What follows is a table of densities of states near the Fermi level for 6 crystals that contain cadmium, computed with optB88-vdW in SIESTA. Before these calculations, the structures were relaxed with PBE, which is a different method from the one used for the values here. The mean atomic mass is fixed by the formula, so it is not something the calculations produced.

\begin{tabular}{lrrr}
\hline
crystal & structure & DOS within 0.2 eV of the Fermi level (states/eV per atom) & mean atomic mass (u) \\
\hline
CdCoC2S6 & R-3 & 0.42 & 39 \\
In2CdGeO6 & P-6m2 & 0.08 & 51 \\
In2CdSnO6 & P-6m2 & 0.10 & 56 \\
AlCdCoRu & P4mm & 1.06 & 75 \\
Cd2Ni3Sn2 & C2/m & 0.58 & 91 \\
ScCd3 & P6\_3/mmc & 0.64 & 96 \\
\hline
\end{tabular}

The density of states near the Fermi level and the mean atomic mass mostly move together in this table, with a higher density of states near the Fermi level usually meaning a higher mean atomic mass. Compare CdCoC2S6 with In2CdGeO6: the density of states near the Fermi level is 0.42 states/eV per atom for CdCoC2S6 and 0.08 states/eV per atom for In2CdGeO6, so CdCoC2S6 has the higher density of states near the Fermi level. Even so, its mean atomic mass of 39 u is lower than the 51 u of In2CdGeO6.